## Calculated volume per atom and density of crystals of space group P2/m that contain germanium

This table covers 12 crystals of space group P2/m that contain germanium. The columns give volume per atom and density, calculated with PET-OMAD-S in UPET 0.3.1. Unlike the other values, the mean atomic mass is fixed by the formula.

```
crystal     volume per atom (Å³)  mean atomic mass (u)  density (g/cm³)
Hf4Si3Ge                   17.49                 108.9           10.336
TiPd2PtGe2                 14.96                 100.2           11.122
SiGeSn2                    27.62                  84.5            5.083
Ge3TeSe2                   22.95                  83.9            6.072
Ge8Se5S3                   20.57                  67.0            5.408
Zr4Si3Ge                   17.89                  65.2            6.053
BaZrAl4Ge4                 21.20                  62.7            4.910
Ti2SiGe                    14.80                  49.1            5.512
Ti4Si3Ge                   14.46                  43.5            4.999
Si3Ge                      20.61                  39.2            3.160
Si5Ge                      20.42                  35.5            2.888
SiGe3O8                     9.02                  31.2            5.739
```

- Where the density is higher, the mean atomic mass is mostly higher too.
- SiGe3O8 does not follow this. Its density is higher than that of BaZrAl4Ge4, 5.739 g/cm³ against 4.910 g/cm³. Yet its mean atomic mass is lower: 31.2 u against 62.7 u.
- Volume per atom: 21.20 Å³ for BaZrAl4Ge4, 9.02 Å³ for SiGe3O8. This difference outweighs the heavier atoms of BaZrAl4Ge4. So BaZrAl4Ge4 is less dense. Density is mean atomic mass over volume per atom.
- The density is highest for TiPd2PtGe2 (11.122 g/cm³) and lowest for Si5Ge (2.888 g/cm³).